**Calculated band gap and surface energy for films that contain arsenic**

The table below lists 9 films that contain arsenic. For each crystal it gives the band gap and surface energy. All values were calculated with PBE in VASP.

```
crystal	crystal structure	film	band gap (eV)	surface energy (J/m²)
Al3Ga2As2P3(100)	Imm2	7.9 Å	1.320	0.744
TaAsP(001)	P2/m	20.0 Å	0.000	2.137
Cd2As2O7(110)	C2/m	11.1 Å	1.864	0.356
CuAsS(001)	Pnma	10.9 Å	0.000	0.886
Al2Ga2AsP3(11-20)	R3m	9.8 Å	0.980	0.755
AlIn2AsP2(100)	Imm2	8.3 Å	1.454	0.605
Ta2AsP(010)	Imm2	5.1 Å	0.000	2.568
GaAs(110)	zinc blende	8.1 Å	1.075	0.558
SrAg4As2(10-11)	R-3m	3.9 Å	0.000	0.708
```

A pattern appears when we sort by surface energy. As the surface energy becomes higher, the band gap mostly becomes smaller. Some crystals may break the pattern. Take Al2Ga2AsP3(11-20) and SrAg4As2(10-11) as a counterexample. Their surface energy values are 0.755 J/m² and 0.708 J/m². Their band gap values are 0.980 eV and 0.000 eV. So Al2Ga2AsP3(11-20) has the higher surface energy, but its band gap is larger. The surface energy is highest for Ta2AsP(010). Its value is 2.568 J/m². The surface energy is lowest for Cd2As2O7(110). Its value is 0.356 J/m². Some crystals contain phosphorus. There are 5 of them. On average, their surface energy is 1.362 J/m². For the others, the average is 0.627 J/m².